This table records the band gaps calculated for 9 crystals that contain oxygen. SIESTA was used with WC throughout. The calculations used structures previously relaxed with r2SCAN. The mean atomic mass was obtained from the formula of each crystal, not from the calculations.

<table>
<tr><th>crystal</th><th>structure</th><th>mean atomic mass (u)</th><th>band gap (eV)</th></tr>
<tr><td>NbO2</td><td>rutile</td><td>41.63</td><td>0.000</td></tr>
<tr><td>TiMnO3</td><td>R-3</td><td>30.16</td><td>1.058</td></tr>
<tr><td>SiO2</td><td>P4_12_12</td><td>20.03</td><td>5.920</td></tr>
<tr><td>ZrHf2TiO8</td><td>Cmmm</td><td>52.01</td><td>2.505</td></tr>
<tr><td>TaNbW2O8</td><td>Pm</td><td>64.13</td><td>0.000</td></tr>
<tr><td>Sr2MnO4</td><td>I4/mmm</td><td>42.02</td><td>0.511</td></tr>
<tr><td>Hf2N2O</td><td>P2_1/m</td><td>80.20</td><td>1.176</td></tr>
<tr><td>Sr2NbAlO6</td><td>P4/mmm</td><td>39.11</td><td>0.402</td></tr>
<tr><td>HfTi2VO8</td><td>Imm2</td><td>37.76</td><td>0.000</td></tr>
</table>

The mean atomic mass and the band gap appeared unrelated across the table. The 3 crystals that contain niobium had a mean band gap of 0.134 eV, the others one of 1.862 eV. Whether every crystal listed can actually be made was not shown by these calculations. Some exist only on paper.